Crystals of space group R3m: calculated density, bulk modulus and Debye temperature

What follows is a table of 13 crystals of space group R3m with their density, bulk modulus and Debye temperature, each value calculated with PET-OMat-S in UPET.

```json
[
  {"crystal": "Si3Ge", "density (g/cm³)": 3.08, "bulk modulus (GPa)": 80, "elastic Debye temperature (K)": 512},
  {"crystal": "Si3Sn", "density (g/cm³)": 3.52, "bulk modulus (GPa)": 67, "elastic Debye temperature (K)": 390},
  {"crystal": "Be3Cd2TeS4", "density (g/cm³)": 4.20, "bulk modulus (GPa)": 59, "elastic Debye temperature (K)": 300},
  {"crystal": "Be2Cd5S7", "density (g/cm³)": 4.21, "bulk modulus (GPa)": 58, "elastic Debye temperature (K)": 240},
  {"crystal": "Al5BiSb4", "density (g/cm³)": 4.47, "bulk modulus (GPa)": 46, "elastic Debye temperature (K)": 259},
  {"crystal": "GaIn4P5", "density (g/cm³)": 4.48, "bulk modulus (GPa)": 60, "elastic Debye temperature (K)": 306},
  {"crystal": "Zn4HgS5", "density (g/cm³)": 4.82, "bulk modulus (GPa)": 64, "elastic Debye temperature (K)": 294},
  {"crystal": "InBPN", "density (g/cm³)": 5.02, "bulk modulus (GPa)": 122, "elastic Debye temperature (K)": 498},
  {"crystal": "In5Sb2As2P", "density (g/cm³)": 5.23, "bulk modulus (GPa)": 43, "elastic Debye temperature (K)": 211},
  {"crystal": "Al2In3Bi2As3", "density (g/cm³)": 5.57, "bulk modulus (GPa)": 43, "elastic Debye temperature (K)": 204},
  {"crystal": "LiFe3Co3Si3Ge", "density (g/cm³)": 6.50, "bulk modulus (GPa)": 169, "elastic Debye temperature (K)": 508},
  {"crystal": "Al2Co2Cu3", "density (g/cm³)": 6.94, "bulk modulus (GPa)": 133, "elastic Debye temperature (K)": 387},
  {"crystal": "Zr2Hf2N3", "density (g/cm³)": 10.13, "bulk modulus (GPa)": 194, "elastic Debye temperature (K)": 426}
]
```

Of all the crystals in the table, Si3Ge has the highest Debye temperature, at 512 K, while Al2In3Bi2As3 has the lowest, at 204 K. The Debye temperature follows the bulk modulus fairly well, in the sense that crystals whose bulk modulus is higher mostly have a higher Debye temperature too. Not every pair fits, though. Zr2Hf2N3 has a bulk modulus of 194 GPa and Si3Ge one of 80 GPa, so Zr2Hf2N3 is the one with the higher bulk modulus, and still its Debye temperature of 426 K is lower than the 512 K of Si3Ge.